# Calculated net spin moment per atom, work function and density of states near the Fermi level for films with (001) faces that contain boron

The table lists the net spin moment per atom, work function and density of states near the Fermi level of 11 films with (001) faces that contain boron, calculated with PBEsol in GPAW.

```
crystal,crystal structure,film,net moment per atom (μB),work function (eV),DOS within 0.2 eV of the Fermi level (states/eV per atom)
FeB4(001),Pnnm,9.0 Å,0.064,5.4,0.259
FeCoMoB4(001),–,"12 Å, Fe at the surface",0.199,4.7,0.354
MnCoMoB4(001),–,"12 Å, Mn at the surface",0.141,4.6,0.415
Ta2FeNiB4(001),–,"8 Å, Fe at the surface",0.148,4.8,0.478
Fe2MoB4(001),Immm,18.8 Å,0.279,4.7,0.511
MnFe3B4(001),–,"8 Å, Mn at the surface",0.889,4.7,0.642
FeB(001),–,"8 Å, Fe at the surface",0.802,4.8,0.659
Fe3NiB4(001),–,"8 Å, Ni at the surface",0.596,5.1,0.682
Fe3CoB4(001),–,"8 Å, Co at the surface",0.646,5.1,0.703
CrB(001),Cmcm,5.8 Å,0.289,4.9,0.766
MnB(001),Pnma,6.1 Å,0.763,4.9,0.766
```

MnFe3B4(001) shows the largest net spin moment per atom in the table (0.889 μB). The smallest net spin moment per atom belongs to FeB4(001) (0.064 μB). Ranked by net spin moment per atom, the crystals largely follow the same ranking in density of states near the Fermi level, but the match is not exact. Compare MnFe3B4(001) and CrB(001): the net spin moment per atom is 0.889 μB for MnFe3B4(001) and 0.289 μB for CrB(001), so MnFe3B4(001) has the larger net spin moment per atom. Its density of states near the Fermi level is nevertheless lower, at 0.642 states/eV per atom against 0.766 states/eV per atom.